# Table of densities of states near the Fermi level for crystals that contain bismuth

Here are calculated densities of states near the Fermi level for 6 crystals that contain bismuth. The calculations were done with rev-vdW-DF2 in VASP 6.6.1. Structure relaxation was done earlier with r2SCAN, and I kept those structures here. The mean atomic mass column comes from the chemical formula alone.

| crystal | structure | mean atomic mass (u) | DOS within 0.2 eV of the Fermi level (states/eV per atom) |
|---|---|---|---|
| Ni4Sn2BiSb | I4/mmm | 100.37 | 0.7 |
| BaBiO3 | Fm-3m | 78.86 | 0.1 |
| InBi2 | P6/mmm | 177.59 | 0.5 |
| InBiS2 | P2_1/m | 96.98 | 0.2 |
| BaBiO3 | cubic perovskite | 78.86 | 0.2 |
| Ru4BiP | P4mm | 107.37 | 1.0 |

I see a general tendency for a higher density of states near the Fermi level to go with a higher mean atomic mass. One exception is Ni4Sn2BiSb: its density of states near the Fermi level is higher than that of InBi2 (0.7 states/eV per atom against 0.5 states/eV per atom), yet its mean atomic mass is lower (100.37 u against 177.59 u). Density of states near the Fermi level ranges from 0.1 states/eV per atom for BaBiO3 (Fm-3m) up to 1.0 states/eV per atom for Ru4BiP.